## Elastic constant C33, mean nearest-neighbour distance, entropy at 298 K and Grüneisen parameter computed for crystals of space group I-42d

The elastic constant C33, mean nearest-neighbour distance, entropy at 298 K and Grüneisen parameter of 11 crystals of space group I-42d are given in the table. All of them were obtained from calculations with PET-OMAD-S in UPET.

```
crystal	C33 (GPa)	mean nearest-neighbour distance (Å)	entropy at 298 K (J/(K·mol of atoms))	Grüneisen parameter at 300 K
ZnSiAs2	108.46	2.39	30.18	0.7
BeSnAs2	96.63	2.35	30.08	0.6
TiAlN2	251.68	1.92	14.12	0.7
CuBTe2	105.04	2.35	31.01	1.0
Ga2SbP	95.27	2.44	32.89	0.7
CdGeP2	94.17	2.39	30.79	0.7
AlCuSe2	91.28	2.40	34.24	0.8
TlCuSe2	69.38	2.46	43.16	0.9
ZnGeAs2	97.48	2.44	33.97	0.8
GaCuTe2	71.26	2.57	41.02	0.9
ZnSnAs2	85.36	2.49	37.19	0.7
```

The mean nearest-neighbour distance ranges from 1.92 Å for TiAlN2 up to 2.57 Å for GaCuTe2. As a rough guide, the crystals whose entropy at 298 K is higher are mostly also the ones whose mean nearest-neighbour distance is larger. An example that does not fit is CuBTe2, whose entropy at 298 K of 31.01 J/(K·mol of atoms) is higher than the 30.18 J/(K·mol of atoms) of ZnSiAs2, while its mean nearest-neighbour distance, at 2.35 Å, is smaller than the 2.39 Å of ZnSiAs2. Look at ZnSiAs2 2.39 Å, ZnGeAs2 2.44 Å, ZnSnAs2 2.49 Å, where just one element goes down the periodic table within its group. The mean nearest-neighbour distance increases throughout.